# Crystals of space group P-62m that contain nitrogen: densities

The table lists the densities of 15 crystals of space group P-62m that contain nitrogen, calculated with PBE in VASP. Values of the mean atomic mass were obtained from the formula, not from the calculations.

```
crystal   density (g/cm³)  mean atomic mass (u)
Ho2Sb2N              6.16                117.48
TaN                 14.03                 97.48
Ta2NbN3             11.93                 82.80
Zr3ZnN2              6.37                 61.18
Nb2MoN3              8.41                 53.96
LaAl3N2              3.90                 41.31
Ti3NO2               5.36                 31.60
CsB3N3               2.90                 29.62
Al5N                 2.77                 24.82
Ti2BN3               3.04                 24.76
P3N2                 3.40                 24.19
ScAl2N3              2.39                 23.49
Mg5SiN2              1.80                 22.20
Mg2Si3N3             2.96                 21.86
AlB2N3               2.22                 15.10
```

With 14.03 g/cm³, the density of TaN is the highest in the set. With 1.80 g/cm³, that of Mg5SiN2 is the lowest. A higher mean atomic mass is mostly accompanied by a higher density in this table. Compared with P3N2, CsB3N3 has a higher mean atomic mass (29.62 u against 24.19 u) and nevertheless a lower density (2.90 g/cm³ against 3.40 g/cm³). CsB3N3 is the less dense of the two although its atoms are heavier, because its volume per atom is larger (17.0 Å³ against 11.8 Å³ for P3N2). A further exception is Ho2Sb2N: its mean atomic mass of 117.48 u is higher than that of Ta2NbN3 (82.80 u), yet its density of 6.16 g/cm³ is lower than that of Ta2NbN3 (11.93 g/cm³). Since density is mean atomic mass over volume per atom, Ho2Sb2N is less dense than Ta2NbN3 despite its heavier atoms: they take up more room (31.7 Å³ against 11.5 Å³).